**Table of Debye temperature and mean nearest-neighbour distance for crystals of two elements**

I ran rev-vdW-DF2 calculations in VASP for 13 crystals of two elements, and the table gives their Debye temperature and mean nearest-neighbour distance.

```
crystal	elastic Debye temperature (K)	mean nearest-neighbour distance (Å)
WO3 (ReO3 type)	588.2	1.912
AsN (Cmc2_1)	345.4	1.912
ZnO (P4_2/mnm)	354.8	1.956
ZnO (zinc blende)	386.0	1.989
As3P (R-3m)	308.9	2.425
AlCo (CsCl type)	623.1	2.456
RuSe2 (Pa-3)	435.8	2.485
CdSe (zinc blende)	173.2	2.665
GeSe (NiAs type)	277.1	2.847
CdSe (NiAs type)	157.4	2.863
SnSe (rock salt)	246.9	3.013
SnSe (NiAs type)	207.1	3.034
TlI (CsCl type)	114.0	3.638
```

In this set, AlCo has the highest Debye temperature and TlI the lowest Debye temperature, with values of 623.1 K and 114.0 K. Crystals with a higher Debye temperature mostly have a smaller mean nearest-neighbour distance. The tendency does not hold for AlCo and AsN. With 623.1 K against 345.4 K, AlCo has the higher Debye temperature, but its mean nearest-neighbour distance, 2.456 Å, is larger than that of AsN, 1.912 Å. Crystals that contain oxygen (3 of them) average 443.0 K in Debye temperature, while the others average 288.9 K.